Calculations with PBEsol, performed in VASP, provide the minimum direct gap, surface energy and ionisation energy of the 13 films with (100) faces tabulated below.

\begin{tabular}{lrrrrr}
\hline
crystal & crystal structure & film & minimum direct gap (eV) & surface energy (J/m²) & ionisation energy (eV) \\
\hline
Cs2SnBrCl5(100) & I4mm & 7.4 Å & 2.61 & 0.091 & 7.01 \\
KCuS2(100) & Cmcm & 8.1 Å & 0.41 & 0.206 & 4.72 \\
Sc2GeTe3Se(100) & Imm2 & 5.7 Å & 1.21 & 0.233 & 4.85 \\
Ga2InSb2P(100) & I-4m2 & 4.3 Å & 0.33 & 0.441 & 4.54 \\
AlGa2As3(100) & Imm2 & 4.0 Å & 1.75 & 0.602 & 5.37 \\
Al5SbAs4(100) & I-4m2 & 8.2 Å & 1.12 & 0.741 & 5.01 \\
Ca4As2O(100) & I4/mmm & 4.5 Å & 1.06 & 0.762 & 3.21 \\
Al3Ga2Sb5(100) & C2 & 14.5 Å & 0.42 & 0.824 & 4.57 \\
Si2GeC(100) & Pmn2\_1 & 6.5 Å & 0.65 & 0.888 & 4.97 \\
Ga2In3P5(100) & C2 & 13.5 Å & 1.20 & 1.095 & 4.69 \\
LaScO3(100) & Pnma & 5.8 Å & 3.54 & 1.125 & 5.38 \\
MgSiO3(100) & Pnma & 4.9 Å & 3.33 & 1.317 & 5.99 \\
NbAlO4(100) & C2/m & 17.4 Å & 3.29 & 1.488 & 7.67 \\
\hline
\end{tabular}

In general, the ionisation energy is higher where the minimum direct gap is larger. A counterexample is provided by Ca4As2O(100) and KCuS2(100). The former has the larger minimum direct gap, 1.06 eV as opposed to 0.41 eV, but the lower ionisation energy, 3.21 eV as opposed to 4.72 eV. Separating out the 4 crystals that contain oxygen gives a mean minimum direct gap of 2.81 eV for this subset and 1.08 eV for the others.